The following data cover 9 crystals of four elements. For each, the table gives the degree of spin polarisation near the Fermi level and maximum atomic spin moment, calculated with PBEsol in the unnamed code.

| crystal | structure | degree of spin polarisation (%) | max. spin moment of an atom (μB) |
|---|---|---|---|
| Sr2RuGeO6 | I4/m | 92 | 1.01 |
| Ti3CrCN3 | Cm | 53 | 1.54 |
| ZnCd2CuO4 | P3m1 | 53 | 0.31 |
| AlFe6BiN2 | Fm-3m | 47 | 1.66 |
| LaYFe2O6 | P-3m1 | 13 | 3.00 |
| MnFeCo2Ni4 | Pmm2 | 9 | 2.91 |
| ZrHf2VN4 | Cmmm | 6 | 0.88 |
| Mn3Au2PtSb3 | P3m1 | 3 | 4.11 |
| Sc2V2SiGe | P4mm | 1 | 0.12 |

In this table the maximum atomic spin moment and the degree of spin polarisation near the Fermi level show no clear relation to each other. Of the crystals listed, Mn3Au2PtSb3 has the largest maximum atomic spin moment, at 4.11 μB, and Sc2V2SiGe has the smallest maximum atomic spin moment, at 0.12 μB.